### Volume per atom, formation energy and density, crystals of space group Cm

Table lists 14 crystals of space group Cm with volume per atom, formation energy and density, calculated with r2SCAN+D3(BJ) in VASP 6.6.1. Mean atomic mass: taken from the formula, not computed.

```
crystal       volume per atom (Å³)  formation energy (eV/atom)  density (g/cm³)  mean atomic mass (u)
ZrHfSe2S2                    23.86                       -1.72             5.70                  82.0
Zr2HfSnSe8                   25.80                       -1.27             5.96                  92.6
VWS4                         17.37                       -1.01             5.78                  60.5
Al4Se3S                      24.05                       -0.87             3.25                  47.1
HfPt2TeSe3S2                 22.75                       -0.75             8.09                 110.8
W4Se5S3                      19.59                       -0.75             8.66                 102.2
Ga4Se3S                      23.79                       -0.71             4.78                  68.5
In4Se3S                      28.79                       -0.68             5.25                  91.0
AlB4P2N3                     12.60                       -0.58             2.30                  17.4
Sn3Se4S2                     25.21                       -0.48             5.39                  81.8
Bi4Te3SeS2                   30.93                       -0.38             7.31                 136.2
BiSbSe3                      28.08                       -0.36             6.71                 113.5
Bi5SbTe8S                    33.80                       -0.25             7.27                 148.0
GeSnBi4Te8                   33.46                       -0.22             7.26                 146.3
```

W4Se5S3 has the highest density in the table, 8.66 g/cm³. AlB4P2N3 has the lowest, 2.30 g/cm³. In most rows a higher density goes with a higher mean atomic mass. W4Se5S3 vs GeSnBi4Te8: the density of W4Se5S3 is higher (8.66 g/cm³ vs 7.26 g/cm³), its mean atomic mass lower (102.2 u vs 146.3 u). Contrary to the trend. The volume per atom of GeSnBi4Te8 is 33.46 Å³, that of W4Se5S3 is 19.59 Å³. This is why GeSnBi4Te8 ends up less dense than W4Se5S3 despite its heavier atoms. Al4Se3S 3.25 g/cm³, Ga4Se3S 4.78 g/cm³, In4Se3S 5.25 g/cm³. Density increases with each step down the group. 4 crystals contain tellurium. Their mean density is 7.48 g/cm³, against 5.38 g/cm³ for the rest.